# Gap between filled and empty levels and defect formation energy of point defects in crystals that contain sulfur: calculated values

The table lists the gap between filled and empty levels and defect formation energy of 8 point defects in crystals that contain sulfur. I calculated all values with optB88-vdW in CP2K 2026.2.

| crystal | crystal structure | defect | gap between filled and empty levels (eV) | defect formation energy (eV) |
|---|---|---|---|---|
| Li3NbTe2S2 | Cmm2 | S-on-Te antisite, cell of 32 atoms | 1.151 | −1.24 |
| Zn2SeS | R3m | Se-on-S antisite (site 2 of 2), cell of 32 atoms | 1.230 | 0.54 |
| Sb4Te2Se3S | Cm | Se vacancy (site 3 of 3), cell of 29 atoms | 0.512 | 1.50 |
| ZrSnS4 | P2/m | S vacancy (next to 1 Sn and 2 Zr), cell of 23 atoms | 0.000 | 1.51 |
| PtSnSe2S2 | P3m1 | Sn-on-S antisite (next to 3 Sn), cell of 24 atoms | 0.000 | 1.66 |
| BiSCl | Pnma | Bi interstitial, cell of 25 atoms | 0.000 | 2.01 |
| Pb3Se2S | Immm | Se-on-Pb antisite (site 2 of 2), cell of 30 atoms | 0.313 | 2.27 |
| Zn3HgS4 | Pm | Zn vacancy (site 3 of 3), +2% biaxial strain in the (010) plane, cell of 31 atoms | 0.000 | 3.74 |

Where the gap between filled and empty levels is larger, the defect formation energy is mostly lower. Against this trend, the Se-on-Pb antisite in Pb3Se2S has a defect formation energy of 2.27 eV, which is higher than the 1.51 eV of the S vacancy in ZrSnS4, although its gap between filled and empty levels of 0.313 eV is larger than the 0.000 eV of the S vacancy in ZrSnS4.

The defects are neutral, and their energies are for atoms exchanged with the pure elements.